For 10 crystals of four elements, we calculated the elastic constant C12 and shear modulus with PET-OMat-S, using UPET, and collect the results here.

| crystal | structure | C12 (GPa) | shear modulus (GPa) |
|---|---|---|---|
| GaIn2Sb2N | P3m1 | 35 | 17.0 |
| ErYZnCd | F-43m | 44 | 27.6 |
| TiNb3C2N2 | P-6m2 | 168 | 115.5 |
| Cr2W2P3N | P3m1 | 85 | 105.9 |
| Cr4W3MoN8 | P-3m1 | 119 | 191.9 |
| CuAgAuSn | P3m1 | 81 | 10.6 |
| Y2MgSiS6 | P-6m2 | 63 | 12.5 |
| ScTaSbP | P-6m2 | 88 | 42.9 |
| ZnCd2Te2Se | I-4m2 | 20 | 15.6 |
| Co2Ni2PdPt | P3m1 | 141 | 89.5 |

On the whole, entries whose shear modulus is higher also show a higher elastic constant C12. Compare GaIn2Sb2N and CuAgAuSn: GaIn2Sb2N has the higher shear modulus, 17.0 GPa against 10.6 GPa, yet its elastic constant C12 of 35 GPa is lower than the 81 GPa found for CuAgAuSn.